### Calculated volume per atom and minimum direct gap for crystals of three elements

This table gives computed volume per atom and minimum direct gap for 10 crystals of three elements. The calculations used TPSS as implemented in VASP. The mean atomic mass follows from the composition. It is not an output of the calculations.

```json
[
  {"crystal": "MgSiO3 (R3c)", "volume per atom (Å³)": 8.489, "mean atomic mass (u)": 20.1, "minimum direct gap (eV)": 5.6},
  {"crystal": "Sc5InN6 (P2/m)", "volume per atom (Å³)": 11.724, "mean atomic mass (u)": 35.3, "minimum direct gap (eV)": 0.6},
  {"crystal": "ScGaN2 (R-3m)", "volume per atom (Å³)": 10.550, "mean atomic mass (u)": 35.7, "minimum direct gap (eV)": 2.7},
  {"crystal": "B6Sb5P (P3m1)", "volume per atom (Å³)": 17.206, "mean atomic mass (u)": 58.7, "minimum direct gap (eV)": 0.5},
  {"crystal": "BaSrCl4 (P4/mmm)", "volume per atom (Å³)": 31.292, "mean atomic mass (u)": 61.1, "minimum direct gap (eV)": 5.5},
  {"crystal": "Ga4As3P (Pm)", "volume per atom (Å³)": 22.574, "mean atomic mass (u)": 66.8, "minimum direct gap (eV)": 0.7},
  {"crystal": "HfSnO3 (cubic perovskite)", "volume per atom (Å³)": 13.964, "mean atomic mass (u)": 69.0, "minimum direct gap (eV)": 1.8},
  {"crystal": "SrHf3O6 (R32)", "volume per atom (Å³)": 12.992, "mean atomic mass (u)": 71.9, "minimum direct gap (eV)": 0.3},
  {"crystal": "Tl3AsS3 (R3m)", "volume per atom (Å³)": 27.167, "mean atomic mass (u)": 112.0, "minimum direct gap (eV)": 1.0},
  {"crystal": "SnPbTe2 (P4/mmm)", "volume per atom (Å³)": 33.810, "mean atomic mass (u)": 145.3, "minimum direct gap (eV)": 0.2}
]
```

The volume per atom spans from 8.489 Å³ for MgSiO3 to 33.810 Å³ for SnPbTe2. We observe a positive trend between the mean atomic mass and the volume per atom. Exceptions may occur. An exception appears for SrHf3O6 and BaSrCl4. Their mean atomic masses are 71.9 u and 61.1 u, so the mean atomic mass of SrHf3O6 is higher. Their volumes per atom are 12.992 Å³ and 31.292 Å³, so the volume per atom of SrHf3O6 is smaller. For the 3 crystals that contain oxygen, the volume per atom averages 11.815 Å³. For the others, it averages 22.046 Å³.